Table of maximum atomic spin moment, density and mean nearest-neighbour distance for crystals of two elements

The table lists maximum atomic spin moment, density and mean nearest-neighbour distance for 7 crystals of two elements, calculated with PBEsol in SIESTA. Mean atomic masses are obtained from the formulas, not from the calculations.

| crystal | structure | max. spin moment of an atom (μB) | mean atomic mass (u) | density (g/cm³) | mean nearest-neighbour distance (Å) |
|---|---|---|---|---|---|
| MnO | I-4m2 | 4.03 | 35.47 | 4.9 | 1.99 |
| NiCu | Pmmn | 0.26 | 61.12 | 9.4 | 2.46 |
| RuGe2 | I4/mmm | 0.16 | 82.11 | 9.1 | 2.66 |
| FeP | Pnma | 0.62 | 43.41 | 6.5 | 2.21 |
| FeAs | Pnma | 1.10 | 65.38 | 8.2 | 2.32 |
| TiCu | NiAs type | 0.56 | 55.71 | 5.9 | 2.44 |
| NiF3 | R-3 | 1.39 | 28.92 | 4.6 | 1.85 |

On the whole, density follows mean nearest-neighbour distance. Entries with a larger mean nearest-neighbour distance mostly show a higher density. Compare RuGe2 (mean nearest-neighbour distance 2.66 Å, density 9.1 g/cm³) with NiCu (mean nearest-neighbour distance 2.46 Å, density 9.4 g/cm³). Here the crystal with the larger mean nearest-neighbour distance has the lower density. The highest density in the table belongs to NiCu (9.4 g/cm³), the lowest to NiF3 (4.6 g/cm³). A close match in mean nearest-neighbour distance between NiCu and TiCu (2.46 Å, 2.44 Å) is accompanied by a clear difference in density (9.4 g/cm³, 5.9 g/cm³).